# Results for films that contain germanium: minimum direct gap and ionisation energy

The table below lists the minimum direct gap and ionisation energy of 6 films that contain germanium, which we calculate with PBE+D3 in SIESTA. The crystal structures come from an earlier relaxation with PBEsol.

```
crystal         crystal structure             film  minimum direct gap (eV)  ionisation energy (eV)
SiGeO4(001)               P-42_1m           11.2 Å                     0.83                    6.27
Si2GeN4(010)               P2_1/m            5.9 Å                     1.64                    6.05
Li2ZnGeO4(010)               C2/m            7.3 Å                     2.43                    5.77
ZnGeN2(11-20)                 R3m            8.0 Å                     0.48                    5.34
MgGeN2(010)                Pna2_1           16.6 Å                     2.34                    5.30
SiGeSn(100)                  Imm2  8.3 Å, H-capped                     0.83                    4.42
```

In this table, the ionisation energy does not follow the minimum direct gap in any clear way. The minimum direct gap is largest for Li2ZnGeO4(010), at 2.43 eV, and smallest for ZnGeN2(11-20), at 0.48 eV.